Selected crystals that contain indium and their calculated formation energy and volume per atom

This table gives calculated values of the formation energy and volume per atom for 9 crystals that contain indium. The calculations used vdW-DF-cx and were carried out in SIESTA.

| crystal | formation energy (eV/atom) | volume per atom (Å³) |
|---|---|---|
| In2Co3 (P-3m1) | 0.248 | 15.5 |
| AlIn5Ni2 (P2/m) | 0.145 | 19.7 |
| InAg9AuGe (Pm) | −0.001 | 17.5 |
| InAg9AuSn (Pm) | −0.030 | 18.0 |
| In3SbP2 (C222_1) | −0.115 | 29.0 |
| InCuAgPt (Pmmm) | −0.150 | 16.0 |
| GaInTe2 (I4/mcm) | −0.316 | 29.4 |
| In3Cu5O4 (C2/m) | −0.422 | 15.7 |
| AlGaIn2O6 (R3) | −2.125 | 10.8 |

The values given here reveal no systematic dependence of the formation energy on the volume per atom.